## Table of formation energy, volume per atom and density for crystals of three elements

For 12 crystals of three elements, the formation energy, volume per atom and density were calculated with PBEsol. The calculations were run in VASP 6.6.1, and the results are collected in the table. The mean atomic mass column is obtained from the formula alone, not from the calculations.

\begin{tabular}{lrrrrr}
\hline
crystal & structure & mean atomic mass (u) & formation energy (eV/atom) & volume per atom (Å³) & density (g/cm³) \\
\hline
TaWSi & P3m1 & 130.96 & 0.1829 & 16.3 & 13.37 \\
WMoN2 & C2/m & 76.95 & -0.5265 & 9.9 & 12.93 \\
TaWSi4 & P4/nmm & 79.52 & -0.4795 & 13.9 & 9.52 \\
FeCoGe2 & P2\_1 & 65.01 & -0.2542 & 12.1 & 8.95 \\
AlCu2Ag & P-3m1 & 65.49 & -0.0164 & 13.7 & 7.92 \\
CaHfN2 & P4/nmm & 61.65 & -1.5493 & 15.4 & 6.63 \\
Zr2NbO6 & I4/mmm & 41.26 & -3.1559 & 10.6 & 6.47 \\
In3AgO2 & R-3m & 80.72 & -0.3151 & 21.1 & 6.36 \\
In6Sb5N & P31m & 109.31 & 0.0094 & 30.4 & 5.98 \\
Na2PtI6 & Fm-3m & 111.38 & -0.7546 & 36.2 & 5.11 \\
Rb2CdI4 & I4/mmm & 112.99 & -1.2367 & 44.4 & 4.22 \\
Ba3SbP & Pmm2 & 112.94 & -0.7897 & 46.2 & 4.06 \\
\hline
\end{tabular}

The largest volume per atom in the table is found for Ba3SbP (46.2 Å³), the smallest for WMoN2 (9.9 Å³). Crystals with a higher mean atomic mass tend to have a larger volume per atom as well. This does not hold for every pair. TaWSi has a higher mean atomic mass than Na2PtI6 (130.96 u against 111.38 u), but a smaller volume per atom (16.3 Å³ against 36.2 Å³). Another exception is given by WMoN2 and CaHfN2. The higher mean atomic mass is found for WMoN2 (76.95 u against 61.65 u), but its volume per atom of 9.9 Å³ is smaller than the 15.4 Å³ of CaHfN2. The 3 crystals that contain tungsten have a mean volume per atom of 13.4 Å³, the others one of 25.6 Å³.